**Table of formation energy and effective electron mass: crystals that contain sodium**

Here we compare 18 crystals that contain sodium by their formation energy and effective electron mass. The values are not measured but calculated, with PBE+D3 in CP2K.

```
crystal        structure  formation energy (eV/atom)  electron mass (mₑ)
NaInCl4             C2/m                      -1.502                0.53
NaAlS2          I4_1/amd                      -1.242                0.57
RbNa3F4             Imma                      -2.649                1.05
Na2Li2SeS3          P3m1                      -0.953                0.42
BaNa3Sr2P3          Amm2                      -0.867                0.16
NaTlSb2S4           C2/m                      -0.606                0.21
NaAgF2              R-3m                      -1.843                0.55
K5NaSe3            P-62m                      -0.981                0.25
RbNa3F4            Pm-3m                      -2.648                1.11
Na3Li5Se4          P-43m                      -1.162                0.26
Na2CuAgI4          P-42m                      -0.857                0.24
NaBiSe2            Fd-3m                      -0.768                0.24
NaGaH4O4            P2/m                      -1.334                0.43
Na5PH2            P4/mmm                      -0.141                0.37
Na7LiSe4           P-43m                      -1.074                0.23
Na2O        antifluorite                      -1.287                0.33
NaBiO3               R-3                      -1.176                0.35
Na3HI2            P4/mmm                      -0.971                0.35
```

There is a tendency for formation energy and effective electron mass to run in opposite directions: a higher formation energy generally comes with a smaller effective electron mass. The tendency has exceptions. One is Na5PH2, which has a higher formation energy than Na7LiSe4 (-0.141 eV/atom against -1.074 eV/atom) but an effective electron mass of 0.37 mₑ, larger than the 0.23 mₑ of Na7LiSe4.